Elemental crystals compared by density and volume per atom

Tabulated are calculated density and volume per atom (HSE06, VASP 6.6.1) for 12 elemental crystals.

```
crystal,structure,density (g/cm³),volume per atom (Å³)
K,fcc,0.87,74.25
Si,diamond,2.32,20.07
Sr,fcc,2.48,58.57
Al,hcp,2.69,16.67
Al,fcc,2.77,16.16
Si,Cmmm,3.11,15.01
Ge,diamond,5.25,23.00
Sn,diamond,5.53,35.63
As,Cmce,5.55,22.43
Sb,P2_1/m,6.83,29.59
Nb,fcc,8.27,18.65
Au,bcc,18.49,17.69
```

Volume per atom and density show no clear relation in this table. Density is the mean atomic mass divided by the volume per atom. With mass in u and volume in Å³, multiplying by 1.6605 gives g/cm³.